## Computed surface energy, density of states near the Fermi level and mean nearest-neighbour distance for a set of films with (001) faces

This table summarises the surface energy, density of states near the Fermi level and mean nearest-neighbour distance of 6 films with (001) faces. Each value comes from an RPBE calculation run in SIESTA.

```
crystal,crystal structure,film,surface energy (J/m²),DOS within 0.2 eV of the Fermi level (states/eV per atom),mean nearest-neighbour distance (Å)
Ti2N(001),rutile,7.6 Å,2.59,0.934,2.0228
NiSi(001),Pmmn,14.0 Å,1.81,0.429,2.3794
TiNiSi2(001),Pmmn,14.5 Å,1.13,0.619,2.4012
VO2(001),P4_2/mnm,5.7 Å,0.77,0.525,1.7854
ZrN(001),rock salt,6.9 Å,1.30,0.314,2.2469
Ti7C2N5(001),C2/m,13.2 Å,2.02,0.355,2.0563
```

No clear trend links the mean nearest-neighbour distance to the density of states near the Fermi level across this set. The density of states near the Fermi level ranges from 0.314 states/eV per atom for ZrN(001) to 0.934 states/eV per atom for Ti2N(001). The mean density of states near the Fermi level is 0.636 states/eV per atom among the 3 crystals that contain titanium and 0.423 states/eV per atom among the rest.